For 18 point defects in crystals that contain indium we have calculated the distance to the site's neighbours and change in volume per atom with SevenNet-0, and the runs were done in SevenNet. The results are tabulated below.

| crystal | crystal structure | defect | mean distance to neighbours (Å) | change in volume (%) |
|---|---|---|---|---|
| Ga2In4As3P3 | P3m1 | O-doped, cell of 36 atoms | 2.253 | -1.746 |
| InSb | wurtzite | Si-doped, cell of 36 atoms | 2.645 | -1.257 |
| ScInN2 | R-3m | Zn-doped, cell of 32 atoms | 2.329 | -1.189 |
| YSc2InN4 | I-4m2 | Zn-doped, −0.75% biaxial strain in the (001) plane, cell of 40 atoms | 2.352 | -0.382 |
| InCuSe2 | I-42d | As-doped, cell of 32 atoms | 2.482 | -0.249 |
| In2Ni3Sb2 | Cm | 6.67% Co | 2.619 | -0.136 |
| Sc3InN4 | Cmmm | O-doped, cell of 32 atoms | 2.311 | -0.070 |
| Sc2AlInN4 | I4/mmm | O-doped, cell of 32 atoms | 2.302 | 0.014 |
| YScIn2N4 | Pm | 6.25% C | 2.351 | 0.177 |
| InAlN2 | Cm | 12.5% O | 2.132 | 0.334 |
| AlInSbAs | P3m1 | Sn-doped, cell of 36 atoms | 2.788 | 0.380 |
| YAlIn2O6 | R3 | 25% Ce | 2.328 | 0.451 |
| Sc7InN8 | C2/m | 6.25% C | 2.278 | 0.829 |
| Al3InN4 | Pm-3m | 6.25% C | 2.143 | 0.857 |
| Ga3InCu4O8 | P2/m | 25% Pd | 1.998 | 1.203 |
| In3AsP2 | I4/mmm | 6.67% Pb | 2.932 | 1.314 |
| Al4GaInAs6 | C222 | Sn-doped, cell of 24 atoms | 2.628 | 1.862 |
| InO | I4/mmm | 25% Pb | 2.336 | 3.806 |

The largest change in volume per atom in the table belongs to InO with 25% Pb (3.806 %), and the smallest to O-doped Ga2In4As3P3 (-1.746 %). Sorting by change in volume per atom does not bring the distance to the site's neighbours into any recognisable order here.